# Density of states near the Fermi level, maximum atomic spin moment and degree of spin polarisation near the Fermi level for a set of crystals of three elements

The table below lists the density of states near the Fermi level, maximum atomic spin moment and degree of spin polarisation near the Fermi level of 8 crystals of three elements, all calculated with PBEsol in VASP 6.6.1.

| crystal | structure | DOS within 0.2 eV of the Fermi level (states/eV per atom) | max. spin moment of an atom (μB) | degree of spin polarisation (%) |
|---|---|---|---|---|
| MnCuCl4 | Cmmm | 0.5 | 4.00 | 99.40 |
| Mn3Ni3Sn2 | P4mm | 0.7 | 2.79 | 8.51 |
| Fe2Ni2Pt | R-3m | 0.8 | 2.69 | 56.86 |
| Nb2FePt3 | R-3m | 1.3 | 2.29 | 16.97 |
| Co3NiRu | R3m | 1.3 | 1.66 | 38.32 |
| Co4PtGe | P-6m2 | 1.2 | 1.59 | 52.49 |
| Cr4C3N | Pm-3m | 0.9 | 1.47 | 42.03 |
| Al2Co3Ir3 | P-6m2 | 1.4 | 1.01 | 47.28 |

Looking at the density of states near the Fermi level, the extremes are Al2Co3Ir3 at 1.4 states/eV per atom and MnCuCl4 at 0.5 states/eV per atom. Crystals with a higher density of states near the Fermi level tend to have a smaller maximum atomic spin moment, though the trend is not strict.

The trend breaks for Nb2FePt3 relative to Cr4C3N, where a higher density of states near the Fermi level (1.3 states/eV per atom rather than 0.9 states/eV per atom) comes with a maximum atomic spin moment that is larger, namely 2.29 μB rather than 1.47 μB. Averaged over the 3 entries that contain cobalt, the density of states near the Fermi level is 1.3 states/eV per atom, while the remaining crystals average 0.8 states/eV per atom.